# Point defects in crystals that contain oxygen, with calculated gap between filled and empty levels and maximum atomic spin moment

The table lists gap between filled and empty levels and maximum atomic spin moment for 11 point defects in crystals that contain oxygen. All values were calculated with HSE06@PBE in GPAW. Geometries were not relaxed here. They were taken from a relaxation with PBEsol.

| crystal | crystal structure | defect | gap between filled and empty levels (eV) | max. spin moment of an atom (μB) |
|---|---|---|---|---|
| Al2O3 | C2/m | 5.56% F | 1.59 | 0.12 |
| LaYO3 | P3m1 | 25% Zr | 0.81 | 0.18 |
| ZrHfO4 | P2_1 | 12.5% N | 1.76 | 0.26 |
| Cd3TeO6 | P2_1/c | 4.17% N | 1.65 | 0.27 |
| AlGaO3 | Cm | 5.56% P | 1.87 | 0.28 |
| HfO2 | P4_2/nmc | Hf vacancy, +3% biaxial strain in the (001) plane, cell of 23 atoms | 1.44 | 0.38 |
| SiO2 | C2 | Si vacancy (site 1 of 2), cell of 35 atoms | 1.81 | 0.39 |
| GaInO3 | Cm | In vacancy (4-fold site), cell of 29 atoms | 0.96 | 0.47 |
| ZnN2O6 | Pa-3 | Au-doped, cell of 36 atoms | 2.27 | 0.52 |
| SiGeO4 | C222_1 | Si vacancy, cell of 23 atoms | 2.76 | 0.59 |
| NaRhO2 | R-3m | Rh-on-Na antisite, −3% biaxial strain in the (0001) plane, cell of 28 atoms | 2.67 | 1.41 |

The gap between filled and empty levels of the Si vacancy in SiGeO4 is 2.76 eV, the largest here. The gap between filled and empty levels of LaYO3 with 25% Zr is 0.81 eV, the smallest here. The gap between filled and empty levels follows the maximum atomic spin moment in most cases. A larger maximum atomic spin moment tends to mean a larger gap between filled and empty levels. An example that breaks the trend is the In vacancy in GaInO3, whose maximum atomic spin moment of 0.47 μB is larger than the 0.26 μB of ZrHfO4 with 12.5% N, but whose gap between filled and empty levels of 0.96 eV is smaller than the 1.76 eV of ZrHfO4 with 12.5% N. The Hf vacancy in HfO2 and Cd3TeO6 with 4.17% N also break the trend. The Hf vacancy in HfO2 has the larger maximum atomic spin moment (0.38 μB against 0.27 μB), but its gap between filled and empty levels of 1.44 eV is smaller than the 1.65 eV of Cd3TeO6 with 4.17% N.